**Change in volume per atom, density of states near the Fermi level and distance to the site's neighbours of point defects in crystals that contain tungsten**

The 13 point defects in crystals that contain tungsten in the table are listed with their change in volume per atom, density of states near the Fermi level and distance to the site's neighbours. These were obtained from calculations with r2SCAN in the unnamed plane-wave code.

| crystal | crystal structure | defect | change in volume (%) | DOS within 0.4 eV of the Fermi level (states/eV per atom) | mean distance to neighbours (Å) |
|---|---|---|---|---|---|
| WSiC2 | P3m1 | Ga-doped, cell of 48 atoms | 0.872 | 0.32 | 2.029 |
| HfWO4 | P-1 | 25% Nb | 0.555 | 0.44 | 2.097 |
| WMo7N8 | P-6m2 | 3.12% B | 0.358 | 0.36 | 2.179 |
| VWN2 | Imm2 | Mn-doped, cell of 32 atoms | 0.618 | 0.40 | 2.199 |
| TaWMo2N4 | P-6m2 | Mn-doped, cell of 32 atoms | 0.104 | 0.30 | 2.251 |
| ReW6 | C2/m | 16.7% V | −2.363 | 0.48 | 2.692 |
| TaW2Si6 | C2/m | Sc-doped, cell of 45 atoms | 0.701 | 0.20 | 2.697 |
| WSiGe | I4mm | Sb-doped, cell of 27 atoms | 2.016 | 0.17 | 2.737 |
| W3Mo2 | I4/mmm | Ti-doped, cell of 25 atoms | −0.184 | 0.43 | 2.743 |
| W | bcc | 12.5% Nb | 1.388 | 0.39 | 2.757 |
| Ta4Ru3W | I4/mmm | Nb-doped, cell of 32 atoms | 0.027 | 0.81 | 2.761 |
| WGe | P2_13 | 25% P | −2.023 | 0.54 | 2.827 |
| Al10WMo | P312 | In-doped, cell of 48 atoms | 1.100 | 0.18 | 2.845 |

In the table, Sb-doped WSiGe has the largest change in volume per atom, at 2.016 %, and ReW6 with 16.7% V has the smallest change in volume per atom, at −2.363 %. Crystals with a larger change in volume per atom mostly have a lower density of states near the Fermi level. An exception: Mn-doped VWN2, with a larger change in volume per atom than Mn-doped TaWMo2N4 (0.618 % against 0.104 %), has a density of states near the Fermi level of 0.40 states/eV per atom, which is higher than the 0.30 states/eV per atom of Mn-doped TaWMo2N4. For the 3 crystals that contain silicon, the change in volume per atom averages 1.196 %, compared with −0.042 % for all others.